The data set covers 10 crystals that contain oxygen. Their minimum direct gaps are computed values, from LDA calculations run in SIESTA. The calculations use structures previously relaxed with a different method, rev-vdW-DF2. Unlike the other columns, the mean atomic mass comes straight from the composition and involves no calculation of the crystal.

| crystal | structure | minimum direct gap (eV) | mean atomic mass (u) |
|---|---|---|---|
| ZrPbCO | P3m1 | 0.4 | 81.61 |
| SrSn3O4 | Cm | 0.9 | 63.47 |
| GePbO2 | Cm | 1.6 | 77.96 |
| ZnPbO2 | P4mm | 1.1 | 76.14 |
| GeSnO2 | P2_1/m | 2.0 | 55.83 |
| AgPb4ClO4 | P4/n | 2.4 | 103.61 |
| ZnSnO2 | Pm | 0.6 | 54.02 |
| CdSnO2 | P4/nmm | 1.3 | 65.78 |
| WMoO6 | Pm | 2.2 | 46.97 |
| CdSn3O4 | P4mm | 1.2 | 66.57 |

Sorting by mean atomic mass does not bring the values of minimum direct gap into any recognisable order. At 2.4 eV, the minimum direct gap of AgPb4ClO4 is the largest in the table, whereas that of ZrPbCO, at 0.4 eV, is the smallest.